Calculated transverse speed of sound and volume per atom for crystals that contain copper

Below are 7 crystals that contain copper with their transverse speed of sound and volume per atom, all computed at the MACE-MPA-0 level using MACE 0.3.16.

```
crystal     structure  transverse speed of sound (km/s)  volume per atom (Å³)
Co2Cu       CdI2 type                              3.13                11.296
Al2NiCu        P4/mmm                              2.95                12.486
CoNiCu3Pt        P3m1                              2.39                12.490
NiCu2Ag           R3m                              2.22                13.366
Cu5Pt            C2/m                              2.19                12.722
Na3Cu5O4           Cm                              1.69                14.385
In2CuBiSe2      I-4m2                              1.54                29.671
```

Broadly, a higher transverse speed of sound goes with a smaller volume per atom in this set. Despite a transverse speed of sound of 2.22 km/s, higher than the 2.19 km/s of Cu5Pt, NiCu2Ag has a volume per atom of 13.366 Å³, which is larger than the 12.722 Å³ of Cu5Pt.